## Distance to the site's neighbours and change in volume per atom for a set of point defects in crystals that contain niobium

Calculations with vdW-DF-C09 in SIESTA 5.4.2 provided the distance to the site's neighbours and change in volume per atom of 7 point defects in crystals that contain niobium, which are summarized in the table below.

| crystal | crystal structure | defect | mean distance to neighbours (Å) | change in volume (%) |
|---|---|---|---|---|
| HfNbSiGeO8 | I-4m2 | 4.17% N | 1.69 | -0.1 |
| Ta2Nb3N5 | Amm2 | 20% C | 2.23 | 1.0 |
| NbMnBr6 | P-31m | 5.56% S | 2.32 | -0.8 |
| NbWTeSe3 | Pm | 8.33% P | 2.45 | -0.4 |
| NbS2 | CdI2 type | 12.5% Se | 2.61 | 2.4 |
| TaNbRu2 | P4/mmm | 12.5% W, −0.8% biaxial strain in the (001) plane | 2.65 | 0.0 |
| NbWSe2S2 | P-6m2 | 25% As | 2.79 | -1.2 |

In this table, the distance to the site's neighbours and the change in volume per atom show no clear relation to each other. Of all entries, NbWSe2S2 with 25% As shows the smallest change in volume per atom, -1.2 %, and NbS2 with 12.5% Se the largest, 2.4 %. Although NbS2 with 12.5% Se and TaNbRu2 with 12.5% W are very close in distance to the site's neighbours, at 2.61 Å and 2.65 Å, their values of the change in volume per atom, 2.4 % and 0.0 %, are clearly apart.